**Density and mean nearest-neighbour distance of crystals that contain nickel from calculation**

Using MACE with MACE-MPA-0, the density and mean nearest-neighbour distance were calculated for 9 crystals that contain nickel, and the table below presents them side by side. Unlike the other columns, the mean atomic mass is not computed from the calculations. It is fixed by the formula alone.

```
crystal      structure  mean atomic mass (u)  density (g/cm³)  mean nearest-neighbour distance (Å)
NiHg         CsCl type                 129.6           13.677                               2.7345
Ni3Au3Sn2        P-6m2                 125.6           12.566                               2.7402
Fe2Ni6Pd3Pt       Pmm2                  81.5           10.614                               2.5676
Ni6Cu2AuSn3       Immm                  86.0           10.313                               2.5711
CoNi3Sn4          P2/m                  88.7            8.415                               2.5901
Zn2NiCu         P4/mmm                  63.2            8.369                               2.5457
MnNi              R-3m                  56.8            8.264                               2.5191
NiS2              Pa-3                  40.9            4.612                               2.1678
Ni5S8             C2/m                  42.3            4.430                               2.2689
```

- If we order the crystals by mean atomic mass, we see that those with a higher mean atomic mass mostly also have a higher density, though not in every case.
- A counterexample is provided by CoNi3Sn4, whose mean atomic mass of 88.7 u is higher than the 81.5 u of Fe2Ni6Pd3Pt, while its density (8.415 g/cm³) is nevertheless lower than the 10.614 g/cm³ of Fe2Ni6Pd3Pt.
- The heavier atoms of CoNi3Sn4 would on their own raise its density, yet CoNi3Sn4 is still less dense than Fe2Ni6Pd3Pt. This follows entirely from the space its atoms occupy: the volume per atom is 17.5 Å³, while that of Fe2Ni6Pd3Pt is 12.8 Å³. As density equals the mean atomic mass divided by the volume per atom, the greater volume outweighs the greater mass.